### Work function and density of states near the Fermi level for films with (001) faces: calculated values

We computed work function and density of states near the Fermi level with PBE in SIESTA for 7 films with (001) faces, and the table gives the results. The structures used here had already been relaxed with PBEsol.

| crystal | crystal structure | film | work function (eV) | DOS within 0.2 eV of the Fermi level (states/eV per atom) |
|---|---|---|---|---|
| VNi2(001) | Immm | 7.5 Å | 4.5 | 1.4 |
| Ti3O5(001) | Cmcm | 9.9 Å | 3.0 | 0.5 |
| Ti2Pd3(001) | Cmcm | 9.1 Å | 4.0 | 0.9 |
| Hf2NbN3(001) | Immm | 9.5 Å | 3.0 | 0.5 |
| CoNiSiGe(001) | P2_1 | 4.5 Å | 4.4 | 0.7 |
| HfN(001) | rock salt | 9.1 Å | 1.7 | 0.4 |
| Ta2B(001) | Pbcn | 11.3 Å | 3.5 | 0.6 |

There is a clear tendency in the table for a higher density of states near the Fermi level to come with a larger work function. Look at Ti2Pd3(001) and CoNiSiGe(001) to see that the rule is not strict: Ti2Pd3(001) has a higher density of states near the Fermi level (0.9 states/eV per atom against 0.7 states/eV per atom), but a smaller work function (4.0 eV against 4.4 eV). At one end of the work function range we find VNi2(001) with 4.5 eV, and at the other end HfN(001) with 1.7 eV.